Table of volume per atom, minimum direct gap and density for crystals of space group P-43m

Each row is one of 7 crystals of space group P-43m. The columns give the volume per atom, minimum direct gap and density. These were calculated in VASP 6.6.1 with rSCAN.

| crystal | volume per atom (Å³) | minimum direct gap (eV) | density (g/cm³) |
|---|---|---|---|
| GaIn3N4 | 14.46 | 0.30 | 6.8 |
| AlIn3N4 | 14.09 | 0.91 | 6.3 |
| GaIn3P4 | 24.25 | 1.20 | 4.6 |
| ScB3N4 | 7.79 | 3.96 | 3.6 |
| LiGaF4 | 12.20 | 6.45 | 3.5 |
| LiBF4 | 9.43 | 10.42 | 2.8 |
| LiAlF4 | 11.40 | 8.41 | 2.7 |

Crystals with a higher density mostly have a smaller minimum direct gap. Compare LiBF4 and LiAlF4. LiBF4 has a higher density, 2.8 g/cm³ against 2.7 g/cm³. Yet its minimum direct gap is larger, 10.42 eV against 8.41 eV.

The density ranges from 2.7 g/cm³ for LiAlF4 to 6.8 g/cm³ for GaIn3N4. Consider LiBF4 2.8 g/cm³, LiAlF4 2.7 g/cm³, LiGaF4 3.5 g/cm³. One element goes down a group from each crystal to the next. The density does not change in one direction. The mean density is 5.9 g/cm³ for the crystals that contain indium. There are 3 of them. The mean for all other crystals is 3.1 g/cm³.